Crystals that contain arsenic, bulk modulus, basal-plane thermal expansion coefficient at 300 K and shear modulus

We calculated bulk modulus, basal-plane thermal expansion coefficient at 300 K and shear modulus for 12 crystals that contain arsenic with PET-OMAD-S, running UPET. The values follow.

```
crystal,structure,bulk modulus (GPa),basal-plane thermal expansion coefficient at 300 K (×10⁻⁶/K),shear modulus (GPa)
AlBAsN,R3m,146.8,5.48,87.8
VAs,NiAs type,146.2,15.30,97.9
NiAs,NiAs type,143.0,10.14,42.8
Ga3AsP2,P3m1,73.3,6.26,42.3
Ga2AsP,P3m1,70.1,4.14,40.1
GaAlAs2,P3m1,67.8,3.51,35.6
Ga3AlAs4,R3m,64.6,5.91,37.0
Al2InAs3,P3m1,62.0,4.17,30.6
GaTlAsP,R3m,58.2,2.20,29.9
LiBeAs,P4/nmm,53.7,18.82,35.6
SrCd2As2,P-3m1,51.5,12.33,28.5
In2SbAs,P3m1,45.1,9.59,19.9
```

No clear link between basal-plane thermal expansion coefficient at 300 K and shear modulus appears here. Basal-plane thermal expansion coefficient at 300 K ranges from 2.20 ×10⁻⁶/K for GaTlAsP to 18.82 ×10⁻⁶/K for LiBeAs. Mean basal-plane thermal expansion coefficient at 300 K: 4.40 ×10⁻⁶/K for the 5 crystals that contain gallium, 10.83 ×10⁻⁶/K for the others.